Mean nearest-neighbour distance and density of states near the Fermi level of films with (0001) faces that contain titanium

We calculated the mean nearest-neighbour distance and density of states near the Fermi level of 9 films with (0001) faces that contain titanium with PBEsol in the unnamed plane-wave code. The table gives the values.

```
crystal	crystal structure	film	mean nearest-neighbour distance (Å)	DOS within 0.2 eV of the Fermi level (states/eV per atom)
Ti2O3(0001)	R-3c	4.6 Å	1.865	0.62
TiFeO3(0001)	R-3	9.2 Å	1.891	0.45
Ti3Mn3Sn2(0001)	–	8 Å, Ti at the surface	2.527	0.94
TiNbSi4(0001)	–	9 Å, Ti at the surface	2.559	0.73
Ti(0001)	P6/mmm	6.5 Å	2.631	1.30
Ti20Al9Si6(0001)	–	11 Å, Si at the surface	2.640	0.96
Ti20Al9Ga6(0001)	–	11 Å, Ga at the surface	2.707	0.94
Ti20Al9In6(0001)	–	11 Å, In at the surface	2.721	1.06
Ti4Al3(0001)	P6_3/m	6.7 Å	2.730	1.23
```

The density of states near the Fermi level and the mean nearest-neighbour distance mostly rose together: crystals with a higher density of states near the Fermi level generally showed a larger mean nearest-neighbour distance. Ti(0001) did not follow this tendency. Its density of states near the Fermi level was higher than that of Ti20Al9Ga6(0001) (1.30 states/eV per atom against 0.94 states/eV per atom), yet its mean nearest-neighbour distance was smaller, at 2.631 Å against 2.707 Å.

Among the crystals in the table, 4 contain aluminium. Their mean density of states near the Fermi level came to 1.05 states/eV per atom, while the remaining crystals averaged 0.81 states/eV per atom. In this set, the density of states near the Fermi level was highest for Ti(0001), with 1.30 states/eV per atom, and lowest for TiFeO3(0001), with 0.45 states/eV per atom.